# Calculated minimum optical phonon frequency, mean nearest-neighbour distance and maximum zone-centre phonon frequency without LO shift of crystals that contain aluminium

The minimum optical phonon frequency, mean nearest-neighbour distance and maximum zone-centre phonon frequency without LO shift given below for 18 crystals that contain aluminium were obtained from MACE-MPA-0 calculations performed with MACE.

| crystal | min. optical phonon at Γ (cm⁻¹) | mean nearest-neighbour distance (Å) | max. phonon at Γ, no LO shift (cm⁻¹) |
|---|---|---|---|
| CsAlTeS (Pmm2) | 26.37 | 2.6683 | 340 |
| Al2In3As3P2 (R3m) | 34.85 | 2.5110 | 404 |
| Mn3Al5Cu3Hg (P4mm) | 43.58 | 2.5894 | 299 |
| AlGaPN (Pm) | 106.28 | 2.0573 | 556 |
| AlGa4InSb6 (P3m1) | 27.23 | 2.6953 | 291 |
| AlAg (WC type) | 116.10 | 2.8002 | 228 |
| Ti3AlCu4 (Im-3m) | -64.73 | 2.6452 | 261 |
| Al2Co3Pt3 (Fmmm) | 15.98 | 2.6242 | 296 |
| AlGa4BN6 (P3m1) | -58.20 | 1.8465 | 986 |
| AlGa3Sb4 (P3m1) | 38.93 | 2.6822 | 285 |
| Al2CuPt2 (P3m1) | 94.29 | 2.5166 | 327 |
| LaAl2FeO6 (R32) | -207.58 | 1.9688 | 722 |
| SrAlGe (P-6m2) | -30.21 | 2.8175 | 306 |
| GaAlP2 (R3m) | 93.87 | 2.3799 | 417 |
| InAlN2 (P4/mmm) | -212.48 | 2.2061 | 596 |
| AlFe3 (Cu3Au type) | 176.44 | 2.5588 | 311 |
| AlNiRuMo (P4mm) | 110.01 | 2.5602 | 257 |
| TiNbAlO6 (P4_2nm) | -70.35 | 1.9399 | 808 |

In most cases, a crystal whose maximum zone-centre phonon frequency without LO shift is higher has a mean nearest-neighbour distance that is smaller. A comparison of SrAlGe and AlNiRuMo runs against this tendency. SrAlGe has the higher maximum zone-centre phonon frequency without LO shift of the two (306 cm⁻¹ against 257 cm⁻¹), while its mean nearest-neighbour distance (2.8175 Å) is larger than that of AlNiRuMo (2.5602 Å). CsAlTeS and Mn3Al5Cu3Hg also run counter to the trend: although the maximum zone-centre phonon frequency without LO shift of CsAlTeS is higher (340 cm⁻¹ compared with 299 cm⁻¹), its mean nearest-neighbour distance, at 2.6683 Å, is larger than that of Mn3Al5Cu3Hg, at 2.5894 Å. The table follows the usual convention of reporting imaginary phonon frequencies as negative values. A structure with such a frequency is not stable in this form.